# Crystals that contain chromium: formation energy and net spin moment per atom

This table holds formation energy and net spin moment per atom for 11 crystals that contain chromium. The values come from PBE+U calculations in VASP. The mean atomic mass is not a calculated result but follows from the formula.

| crystal | structure | mean atomic mass (u) | formation energy (eV/atom) | net moment per atom (μB) |
|---|---|---|---|---|
| RbCrIn2F10 | Pmma | 40 | -2.944 | 0.00 |
| Ba5Ti4CrO15 | Cmmm | 47 | -3.319 | 0.09 |
| Na6TiCr2F18 | P321 | 23 | -3.123 | 0.15 |
| Na2LiCrF7 | Ima2 | 22 | -2.916 | 0.18 |
| CsCrW2O8 | Pccm | 57 | -2.081 | 0.25 |
| Rb2Cr4O9 | P4_2/m | 35 | -1.944 | 0.53 |
| Ca3MnCr2O8 | P2_1 | 29 | -2.639 | 0.64 |
| CrAgMo3O8 | Cm | 44 | -1.776 | 0.69 |
| CrFe5O8 | P2/m | 33 | -1.676 | 0.71 |
| ZrCr2O5 | Cmcm | 34 | -2.882 | 0.75 |
| Zn3CrFe8O16 | C222 | 34 | -1.740 | 1.29 |

- The formation energy tends to be higher where the net spin moment per atom is larger.
- One exception: ZrCr2O5 has a larger net spin moment per atom than Rb2Cr4O9 (0.75 μB against 0.53 μB), while its formation energy is lower (-2.882 eV/atom against -1.944 eV/atom).
- Mean formation energy: -2.257 eV/atom for the 8 crystals that contain oxygen, -2.994 eV/atom for the rest.
- The highest formation energy belongs to CrFe5O8, the lowest to Ba5Ti4CrO15.